Formation energy, mean nearest-neighbour distance and density of crystals that contain arsenic

We calculated the formation energy, mean nearest-neighbour distance and density of 16 crystals that contain arsenic with PBEsol, using Quantum ESPRESSO. The results are shown in the table below. The mean atomic mass in the table comes from the formula of each crystal, not from the calculations.

```
crystal,structure,mean atomic mass (u),formation energy (eV/atom),mean nearest-neighbour distance (Å),density (g/cm³)
GaAsO4,P3_121,34.77,-1.477,1.736,4.2
InBAsN,R3m,53.64,-0.131,1.833,6.0
Li2TaAsO6,R-3,36.57,-2.139,1.873,6.4
Ga3AsN2,Imm2,52.02,-0.292,2.035,6.0
Al2B3As2P3,Imm2,32.92,-0.141,2.104,3.5
BeCdSn2As4,I-42m,82.32,-0.115,2.388,5.5
Al3BSb2As2,Pmm2,60.64,0.008,2.416,4.3
ZnGeAs2,I-42d,71.96,-0.124,2.439,5.3
AlGaInAs3,Cm,72.72,-0.306,2.480,4.9
Ga3SbAs2,I-4m2,80.13,-0.222,2.499,5.4
In7As3P3N,Imm2,81.10,-0.104,2.503,5.4
Mn3Cu3Sb2As,P3m1,74.88,0.156,2.513,7.3
Nb3AsP2,Cm,69.26,-0.979,2.529,7.1
Nb2AsP,Cc,72.93,-0.918,2.538,7.4
Nb2GeAs,P6_3/mmc,83.34,-0.409,2.575,7.8
Hg2AsBr,R3m,139.00,-0.149,2.641,7.4
```

The crystal with the largest mean nearest-neighbour distance is Hg2AsBr (2.641 Å), and the one with the smallest mean nearest-neighbour distance is GaAsO4 (1.736 Å). As a rule, crystals with a larger mean nearest-neighbour distance also have a higher mean atomic mass, though the rule does not hold in every case. One exception is given by Nb3AsP2 and BeCdSn2As4, with values of mean nearest-neighbour distance of 2.529 Å and 2.388 Å and values of mean atomic mass of 69.26 u and 82.32 u. Here the crystal with the larger mean nearest-neighbour distance, Nb3AsP2, has the lower mean atomic mass.